Each row gives density and shortest interatomic distance for one of 11 crystals that contain cobalt. The numbers were calculated with PBEsol, using the unnamed code.

| crystal | density (g/cm³) | shortest distance (Å) |
|---|---|---|
| Co3Mo (P6_3/mmc) | 10.2 | 2.446 |
| CoCl3 (ReO3 type) | 2.9 | 2.280 |
| CoP3 (Im-3) | 4.5 | 2.195 |
| Co3W (P6_3/mmc) | 13.4 | 2.448 |
| BeCo (CsCl type) | 6.7 | 2.223 |
| Co2P (Pnma) | 8.1 | 2.125 |
| CoAs (Pnma) | 8.7 | 2.278 |
| Co2P (P-62m) | 8.0 | 2.129 |
| AlCo (CsCl type) | 6.3 | 2.445 |
| CoAs3 (Im-3) | 7.0 | 2.310 |
| CoP (Pnma) | 6.8 | 2.178 |

Sorting by density does not bring any clear order into the shortest interatomic distance. Of all entries, Co3W has the highest density, 13.4 g/cm³. CoCl3 has the lowest one, 2.9 g/cm³.